# Computed density of states near the Fermi level, substitution energy and distance to the site's neighbours for sodium-doped crystals

Calculations with HSE06, run in the unnamed plane-wave code, supply the density of states near the Fermi level, substitution energy and distance to the site's neighbours of the 9 sodium-doped crystals in the table.

```
crystal  crystal structure                      defect  DOS within 0.4 eV of the Fermi level (states/eV per atom)  substitution energy (eV)  mean distance to neighbours (Å)
HfC              rock salt  Na-doped, cell of 32 atoms                                                        0.2                      8.17                            2.436
WSi2                I4/mmm  Na-doped, cell of 48 atoms                                                        0.1                      4.73                            2.660
W                      bcc  Na-doped, cell of 32 atoms                                                        0.3                      4.35                            2.779
Sc2C             CdI2 type  Na-doped, cell of 27 atoms                                                        0.5                      2.49                            2.578
ZrHfSn               P-62m  Na-doped, cell of 27 atoms                                                        0.5                      1.75                            2.813
MoN                 P6_3mc  Na-doped, cell of 32 atoms                                                        0.3                      1.66                            2.225
RuO2              P4_2/mnm  Na-doped, cell of 24 atoms                                                        0.3                      1.52                            2.190
Sr6TaO8              Fm-3m  Na-doped, cell of 30 atoms                                                        0.1                     -0.10                            2.610
Au5Sn                  R32  Na-doped, cell of 24 atoms                                                        0.2                     -0.57                            2.950
```

The distance to the site's neighbours and the substitution energy show no clear relation in this table. Na-doped HfC has the highest substitution energy in the table, 8.17 eV, and Na-doped Au5Sn the lowest, -0.57 eV.